**Computed transverse speed of sound and bulk modulus for crystals of space group R-3m**

The table below lists the transverse speed of sound and bulk modulus of 9 crystals of space group R-3m, as calculated with LDA in GPAW 26.7.0.

| crystal | transverse speed of sound (km/s) | bulk modulus (GPa) |
|---|---|---|
| Si3Sn | 3.6 | 78.69 |
| Ba2PI | 1.9 | 32.11 |
| ScGaN2 | 4.8 | 245.49 |
| ScInN2 | 4.2 | 211.52 |
| NaYF4 | 3.1 | 65.86 |
| AlCuO2 | 4.1 | 198.94 |
| SrMgO2 | 3.7 | 123.53 |
| ScAlN2 | 6.3 | 248.39 |
| RbScSe2 | 2.5 | 48.47 |

Of the crystals in the table, ScAlN2 has the highest transverse speed of sound, at 6.3 km/s, and Ba2PI has the lowest, at 1.9 km/s. The ranking by bulk modulus and the ranking by transverse speed of sound coincide for every crystal in the table. Separating the 3 crystals that contain nitrogen from the rest gives mean transverse speeds of sound of 5.1 km/s and 3.1 km/s, respectively.